Point defects in crystals that contain fluorine, with calculated maximum gap near the Fermi level and maximum atomic spin moment

Each row of the table is one of 12 point defects in crystals that contain fluorine, and the columns give its maximum gap near the Fermi level and maximum atomic spin moment. The numbers were calculated in GPAW 26.7.0 with PBE.

| crystal | crystal structure | defect | max. gap near the Fermi level (eV) | max. spin moment of an atom (μB) |
|---|---|---|---|---|
| BaF2 | fluorite | 12.5% Cs | 6.5 | 0.05 |
| RbF | P6_3/mmc | Rb vacancy, cell of 31 atoms | 5.0 | 0.08 |
| LuF3 | P-3c1 | F vacancy (next to 6 F and 3 Lu), cell of 23 atoms | 5.2 | 0.09 |
| Pt3PO4F3 | R3 | 12.5% N | 0.6 | 0.15 |
| InBF4 | Pnma | O-doped, cell of 24 atoms | 2.8 | 0.28 |
| CdPtF6 | R-3 | Pt vacancy, cell of 31 atoms | 1.7 | 0.31 |
| Pb2BrClF2 | P4mm | S-doped, cell of 24 atoms | 2.2 | 0.42 |
| ZnF2 | rutile | 12.5% Ag, +1.6% biaxial strain in the (001) plane | 2.2 | 0.56 |
| AlGaF6 | R-3 | F interstitial, cell of 33 atoms | 3.6 | 0.56 |
| RhF3 | R-3c | Rh vacancy, cell of 31 atoms | 0.2 | 0.60 |
| LiAsF6 | R-3 | Ru-doped, cell of 32 atoms | 2.2 | 2.00 |
| BaCoF4 | Cmc2_1 | Cu interstitial, cell of 25 atoms | 0.4 | 2.55 |

The largest maximum gap near the Fermi level here is that of BaF2 with 12.5% Cs, 6.5 eV, and the smallest is that of the Rh vacancy in RhF3, 0.2 eV. As a rule, the maximum atomic spin moment is smaller where the maximum gap near the Fermi level is larger. This is a tendency, not a strict law. Compare the F interstitial in AlGaF6 with Pt3PO4F3 with 12.5% N. Although the F interstitial in AlGaF6 has the larger maximum gap near the Fermi level (3.6 eV, against 0.6 eV), its maximum atomic spin moment of 0.56 μB is larger than the 0.15 μB of Pt3PO4F3 with 12.5% N.